**Summary of defect formation energy and outward shift of the neighbours across point defects in crystals that contain tungsten**

The table lists defect formation energy and outward shift of the neighbours for 16 point defects in crystals that contain tungsten, calculated with PET-OMat-S in UPET.

| crystal | crystal structure | defect | defect formation energy (eV) | mean outward shift of neighbours (Å) |
|---|---|---|---|---|
| ZrW2 | cubic Laves | Zr vacancy, cell of 23 atoms | 4.940 | -0.005 |
| TaWC | P3m1 | W-on-Ta antisite, cell of 27 atoms | 1.001 | 0.006 |
| WSeS | – | Se vacancy (site 3 of 3), sheet, cell of 26 atoms | 2.668 | -0.013 |
| Nb4WMo5 | P4/mmm | Nb-on-W antisite, cell of 40 atoms | -0.117 | 0.018 |
| HfTi5W2C8 | C2/m | W vacancy, cell of 31 atoms | 3.904 | 0.028 |
| W3MoSi8 | P2/m | W vacancy (site 1 of 2), cell of 23 atoms | 3.581 | -0.048 |
| WMoAsP3 | Cm | As-on-Mo antisite, cell of 36 atoms | 3.343 | 0.086 |
| NbWMoSi6 | Fmm2 | Si vacancy (next to 3 Mo, 1 Nb, 5 Si and 1 W), cell of 26 atoms | 2.636 | 0.009 |
| TiW7 | P2/m | W-on-Ti antisite, cell of 32 atoms | 0.164 | -0.011 |
| TaWMoP3 | Amm2 | W-on-Mo antisite, cell of 30 atoms | 0.481 | 0.001 |
| WMo | C2/m | Mo vacancy (next to 4 Mo and 4 W), cell of 23 atoms | 3.259 | -0.017 |
| WMo7 | Im-3m | Mo vacancy (next to 8 Mo), cell of 31 atoms | 2.968 | -0.017 |
| Al10WMo | P312 | W-on-Al antisite (site 5 of 5), cell of 36 atoms | 1.332 | -0.017 |
| WMo2Si6 | C222 | Si-on-W antisite, cell of 36 atoms | 4.180 | 0.001 |
| W2MoSe2S4 | – | Se-on-W antisite (next to 4 S and 2 Se), sheet, cell of 27 atoms | 5.310 | 0.114 |
| TaCo6W | P-6m2 | Ta-on-Co antisite (site 2 of 2), cell of 24 atoms | 1.528 | 0.062 |

- The defect formation energy and the outward shift of the neighbours show no clear relation in this table.
- The defect formation energy ranges from -0.117 eV for the Nb-on-W antisite in Nb4WMo5 to 5.310 eV for the Se-on-W antisite in W2MoSe2S4.
- The 3 crystals that contain tantalum have a mean defect formation energy of 1.003 eV. The others average 2.936 eV.

All defects are taken as neutral. Energies refer to exchange of atoms with the pure elements.